**Density of states near the Fermi level and maximum atomic spin moment across crystals that contain sulfur**

This table holds density of states near the Fermi level and maximum atomic spin moment for 8 crystals that contain sulfur. The values come from LDA calculations in SIESTA. Crystal structures come from a prior relaxation with rev-vdW-DF2. Mean atomic masses are taken from the formula and were not calculated.

\begin{tabular}{lrrrr}
\hline
crystal & structure & DOS within 0.2 eV of the Fermi level (states/eV per atom) & mean atomic mass (u) & max. spin moment of an atom (μB) \\
\hline
VS2 & P6\_3/mmc & 1.02 & 38 & 0.0 \\
NbVSe2S2 & P-3m1 & 0.68 & 61 & 0.0 \\
ReWS4 & P-6m2 & 0.62 & 83 & 0.0 \\
FeWSeS3 & P3m1 & 0.50 & 69 & 1.6 \\
VPtSe3S & P3m1 & 0.48 & 86 & 1.3 \\
CrSbS3 & P3m1 & 0.44 & 54 & 2.9 \\
CrPtS4 & P2/m & 0.43 & 63 & 2.4 \\
VWSeS3 & P3m1 & 0.43 & 68 & 0.6 \\
\hline
\end{tabular}

As a rule, a larger maximum atomic spin moment goes with a lower density of states near the Fermi level in this table. FeWSeS3 runs against this: its maximum atomic spin moment is larger than that of VWSeS3 (1.6 μB against 0.6 μB), but its density of states near the Fermi level is higher (0.50 states/eV per atom against 0.43 states/eV per atom). The maximum atomic spin moment averages 0.5 μB over the 4 crystals that contain vanadium and 1.7 μB over all others.